Using LAMMPS 22 Jul 2025 with EAM, longitudinal speed of sound, density and Poisson's ratio were calculated for 13 crystals that contain palladium. The table gives the results. Not all of these crystals are known to be makeable. The calculations do not tell, and some exist only on paper.

\begin{tabular}{lrrrr}
\hline
crystal & structure & longitudinal speed of sound (km/s) & density (g/cm³) & Poisson's ratio \\
\hline
Pd2Pt7 & P-31m & 4.3 & 19.522 & 0.39 \\
Fe7PdPt8 & Cmmm & 4.3 & 16.321 & 0.37 \\
CoNiPd2Pt2 & P2\_1/m & 4.6 & 14.769 & 0.37 \\
AgAuPd2 & Pmm2 & 4.0 & 13.604 & 0.39 \\
Ni2PdPt & C2/m & 4.5 & 13.545 & 0.37 \\
Ag2AuPd & Pmm2 & 3.8 & 13.218 & 0.38 \\
Fe3Co3Ni3Pd2Pt & Pm & 4.6 & 10.620 & 0.35 \\
NiPd & P-3m1 & 4.5 & 10.422 & 0.35 \\
CoNi3Pd2 & C2 & 4.6 & 9.895 & 0.35 \\
Co3Pd & P-6m2 & 5.1 & 9.627 & 0.36 \\
Ni4Pd & C2/m & 5.0 & 9.608 & 0.33 \\
Co3Pd & Pmmm & 5.1 & 9.594 & 0.36 \\
FeCo2Ni4Pd & P-4m2 & 5.1 & 9.204 & 0.33 \\
\hline
\end{tabular}

The density ranges from 9.204 g/cm³ for FeCo2Ni4Pd to 19.522 g/cm³ for Pd2Pt7. A higher Poisson's ratio tends to come with a higher density in this set. Compare Co3Pd (P-6m2) with Fe3Co3Ni3Pd2Pt. The Poisson's ratio of Co3Pd (P-6m2) is 0.36, that of Fe3Co3Ni3Pd2Pt 0.35, and yet the density of Co3Pd (P-6m2) (9.627 g/cm³) is lower than that of Fe3Co3Ni3Pd2Pt (10.620 g/cm³). Compare Co3Pd (Pmmm) with NiPd as well. The Poisson's ratio of Co3Pd (Pmmm) is higher (0.36 vs 0.35), while the density of Co3Pd (Pmmm) is lower (9.594 g/cm³ vs 10.422 g/cm³). Splitting the table, the 5 crystals that contain platinum give a mean density of 14.955 g/cm³, and the remaining ones 10.646 g/cm³.